### Crystals that contain aluminium, calculated electronic permittivity and formation energy

In the table, 11 crystals that contain aluminium are given with their electronic permittivity and formation energy, which were obtained from r2SCAN calculations in the unnamed plane-wave code.

\begin{tabular}{lrrr}
\hline
crystal & structure & electronic relative permittivity & formation energy (eV/atom) \\
\hline
BeAl2SiAs4 & I-42m & 8.9 & -0.440 \\
Al3AgAs2Se2 & P-4m2 & 7.1 & -0.668 \\
Al2CuAgS4 & I-42m & 5.6 & -0.924 \\
Al3GaTe2S4 & Cm & 5.3 & -0.968 \\
ScAlBN3 & P3m1 & 5.6 & -1.082 \\
GaAl3N4 & P-43m & 4.5 & -1.369 \\
Na2Al2SeS3 & C2 & 3.9 & -1.387 \\
YScAlGaN4 & Pm & 5.8 & -1.390 \\
NbAlO4 & P-1 & 4.1 & -2.985 \\
Ca2TaAlO6 & Fm-3m & 4.0 & -3.315 \\
Cs3AlF6 & Fm-3m & 2.2 & -3.412 \\
\hline
\end{tabular}

- The highest electronic permittivity in the table is found for BeAl2SiAs4 (8.9), the lowest for Cs3AlF6 (2.2).
- Crystals with a higher formation energy tend to have a higher electronic permittivity as well.
- An exception is found for Al3GaTe2S4 and YScAlGaN4: the formation energy of Al3GaTe2S4 is higher (−0.968 eV/atom against −1.390 eV/atom), yet its electronic permittivity is lower (5.3 against 5.8).
- Likewise, Na2Al2SeS3 is found to have a higher formation energy than NbAlO4 (−1.387 eV/atom and −2.985 eV/atom, respectively), yet an electronic permittivity that is lower (3.9 and 4.1).